Calculated values of Debye temperature and elastic constant C12 are given below for 10 crystals that contain niobium. All calculations were performed with PBEsol in the unnamed plane-wave code.

| crystal | elastic Debye temperature (K) | C12 (GPa) |
|---|---|---|
| NbGaCl6 (R-3) | 165.40 | 3.8 |
| Rb2KTa2NbO9 (P3m1) | 347.31 | 102.6 |
| NbAs (NiAs type) | 364.58 | 111.1 |
| TiTaNbRu3 (P4mm) | 383.41 | 146.2 |
| Nb4WMo5 (P4/mmm) | 410.18 | 141.5 |
| TiNbRuMo (F-43m) | 438.52 | 138.7 |
| NbAlCoCu (P4mm) | 471.24 | 144.1 |
| NbSiC2 (P6_3mc) | 587.91 | 117.8 |
| NbWSi3Ge (P4mm) | 589.21 | 146.3 |
| TiTaNb2N4 (P4mm) | 597.30 | 310.9 |

The highest elastic constant C12 in the table is found for TiTaNb2N4 (310.9 GPa), the lowest for NbGaCl6 (3.8 GPa). In general, the elastic constant C12 is higher where the Debye temperature is higher. One exception is given by NbSiC2 and TiTaNbRu3, with values of Debye temperature of 587.91 K and 383.41 K and values of elastic constant C12 of 117.8 GPa and 146.2 GPa. Here the crystal with the higher Debye temperature, NbSiC2, has the lower elastic constant C12.